Computed volume per atom, Debye temperature, elastic constant C44 and maximum zone-centre phonon frequency without LO shift of crystals that contain gallium

We calculated the volume per atom, Debye temperature, elastic constant C44 and maximum zone-centre phonon frequency without LO shift of 19 crystals that contain gallium with PET-MAD-S 1.6. The runs were done in UPET. The table below collects the results. These calculations do not show whether all of these crystals can be made. Some exist only on paper.

| crystal | volume per atom (Å³) | elastic Debye temperature (K) | C44 (GPa) | max. phonon at Γ, no LO shift (cm⁻¹) |
|---|---|---|---|---|
| ScAl2GaN4 (P4mm) | 9.38 | 916.4 | 210 | 779.2 |
| GaB2P3 (I-4m2) | 14.19 | 732.0 | 128 | 738.6 |
| GaBP2 (P-4m2) | 15.58 | 623.9 | 104 | 687.4 |
| GaInO3 (P6_3/mmc) | 11.49 | 525.6 | 104 | 672.6 |
| GaIn4N5 (R-3m) | 11.95 | 478.2 | 96 | 579.4 |
| Al2Ga3InP3N3 (P31m) | 15.85 | 495.2 | 52 | 579.0 |
| Sc2Ga (P6_3/mmc) | 20.31 | 399.3 | 52 | 259.9 |
| Ga3AsPN (P3m1) | 17.95 | 394.4 | 46 | 587.2 |
| GaInS3 (P6_3/mmc) | 21.17 | 309.3 | 40 | 370.1 |
| AlGa4Bi5 (I-4) | 32.19 | 191.8 | 31 | 270.1 |
| GaIn2Sb3 (I-4m2) | 32.93 | 212.9 | 31 | 202.6 |
| ScAlGa2S6 (R3) | 18.71 | 394.6 | 29 | 372.3 |
| GaInSe3 (P6_3/mmc) | 24.89 | 205.3 | 28 | 264.0 |
| Al3Ga3Sb5As (P3m1) | 28.09 | 276.3 | 26 | 337.6 |
| GaAs (rock salt) | 18.87 | 294.9 | 23 | 114.5 |
| Al2GaInSe6 (R3) | 21.99 | 278.0 | 22 | 302.7 |
| GaAuAsP (R3m) | 21.97 | 230.1 | 22 | 341.2 |
| GaIn2Sb3 (P3m1) | 33.02 | 210.5 | 21 | 205.3 |
| GaSb (rock salt) | 23.63 | 212.2 | 10 | 104.6 |

The Debye temperature spans from 191.8 K for AlGa4Bi5 to 916.4 K for ScAl2GaN4. We observe an inverse trend between the Debye temperature and the volume per atom. Exceptions may occur. The trend does not hold for GaIn2Sb3 (I-4m2) and GaInSe3. GaIn2Sb3 (I-4m2) has a Debye temperature of 212.9 K, which is higher than the 205.3 K of GaInSe3. Its volume per atom of 32.93 Å³ is still larger than the 24.89 Å³ of GaInSe3. The 4 crystals that contain nitrogen have a mean Debye temperature of 571.0 K. The remaining crystals average 339.8 K.